Computed density, volume per atom and shear modulus for crystals that contain calcium

The entries in the table are the density, volume per atom and shear modulus of 18 crystals that contain calcium, computed with CHGNet 0.3.0 in the chgnet package.

<table>
<tr><th>crystal</th><th>structure</th><th>density (g/cm³)</th><th>volume per atom (Å³)</th><th>shear modulus (GPa)</th></tr>
<tr><td>CaFeBrO2</td><td>C2/m</td><td>3.85</td><td>17.927</td><td>17</td></tr>
<tr><td>CaZn5</td><td>P6/mmm</td><td>5.68</td><td>17.883</td><td>17</td></tr>
<tr><td>Ca2Fe2BrClO4</td><td>Cm</td><td>3.53</td><td>17.448</td><td>19</td></tr>
<tr><td>Ca3PbO</td><td>Pm-3m</td><td>4.87</td><td>23.422</td><td>19</td></tr>
<tr><td>BaCaMn2O6</td><td>P4/mmm</td><td>5.30</td><td>12.007</td><td>24</td></tr>
<tr><td>CaPd5</td><td>P6/mmm</td><td>8.50</td><td>18.638</td><td>29</td></tr>
<tr><td>CaCu5</td><td>P6/mmm</td><td>6.54</td><td>15.134</td><td>32</td></tr>
<tr><td>Ca3TiCoO6</td><td>R-3c</td><td>3.96</td><td>12.309</td><td>46</td></tr>
<tr><td>CaCuO2</td><td>P4/mmm</td><td>4.69</td><td>12.006</td><td>46</td></tr>
<tr><td>Ca6Ti2CoNiO12</td><td>R32</td><td>3.97</td><td>12.275</td><td>47</td></tr>
<tr><td>SrCaAl2O6</td><td>P4/mmm</td><td>4.23</td><td>10.903</td><td>50</td></tr>
<tr><td>Ca2VSbO6</td><td>P2_1/c</td><td>4.74</td><td>12.211</td><td>56</td></tr>
<tr><td>CaNi5</td><td>P6/mmm</td><td>6.78</td><td>13.612</td><td>56</td></tr>
<tr><td>Ca2ScVO6</td><td>P2_1/c</td><td>3.79</td><td>11.921</td><td>58</td></tr>
<tr><td>BaCaHf2O6</td><td>Pmm2</td><td>7.22</td><td>14.495</td><td>63</td></tr>
<tr><td>Ca2VGaO6</td><td>P2_1/c</td><td>4.39</td><td>11.226</td><td>65</td></tr>
<tr><td>Ca2VGeO6</td><td>P4/mmm</td><td>4.46</td><td>11.163</td><td>69</td></tr>
<tr><td>Ca2TiGeO6</td><td>P4/mmm</td><td>4.34</td><td>11.339</td><td>97</td></tr>
</table>

There is a general tendency in the table for the shear modulus to be lower when the volume per atom is larger. The trend does not hold for BaCaHf2O6 and CaCuO2. With 14.495 Å³, BaCaHf2O6 has the larger volume per atom (against 12.006 Å³ for CaCuO2), but its shear modulus is higher: 63 GPa against 46 GPa. Averaged over the 3 crystals that contain titanium, the shear modulus is 63 GPa. For the remaining crystals the mean is 41 GPa. These results say nothing about whether all of the crystals can be made. A number of them exist only on paper.